Calculated values of density and mean nearest-neighbour distance are reported here for 15 crystals that contain vanadium. They were obtained with MACE at the MACE-MPA-0 level. The mean atomic mass listed in the table is not a calculated quantity but follows directly from the chemical formula.

```
crystal,density (g/cm³),mean nearest-neighbour distance (Å),mean atomic mass (u)
ZrV3 (Fm-3m),6.5,2.726,61.0
VW (CsCl type),13.3,2.673,117.4
VFeNi3Pd3 (P-4m2),9.5,2.615,75.3
V3Ga (Cmmm),6.8,2.589,55.6
ZrHfV2Si4 (Pmm2),6.4,2.544,60.5
VCoAs2 (Pmn2_1),7.3,2.395,64.9
V12Ga3Si (Fm-3),6.6,2.383,53.0
NbV2MoS6 (R3),4.7,2.382,48.3
VMnAlC (P-3m1),5.3,2.139,36.2
NbVN2 (P-6m2),7.2,2.128,43.0
NdGdV2O6 (P4/mmm),6.8,2.124,49.9
VSi2SnC2 (P3m1),4.7,2.073,41.6
Nb2VRuO8 (Immm),5.6,2.016,38.8
Ca2VN3 (C2/c),3.4,2.012,28.9
HfV3O8 (Pmmm),5.8,1.961,38.3
```

- The mean nearest-neighbour distance ranges from 1.961 Å for HfV3O8 to 2.726 Å for ZrV3.
- There is a broad tendency for the mean atomic mass to increase with the mean nearest-neighbour distance: entries with a larger mean nearest-neighbour distance mostly show a higher mean atomic mass.
- A comparison of VMnAlC and VSi2SnC2 runs against this tendency. VMnAlC has the larger mean nearest-neighbour distance of the two (2.139 Å against 2.073 Å), while its mean atomic mass (36.2 u) is lower than that of VSi2SnC2 (41.6 u).
- A comparison of ZrV3 with VFeNi3Pd3 gives a further counter-example. Despite its larger mean nearest-neighbour distance (2.726 Å, against 2.615 Å for VFeNi3Pd3), ZrV3 shows a mean atomic mass of 61.0 u, which is lower than the value of 75.3 u obtained for VFeNi3Pd3.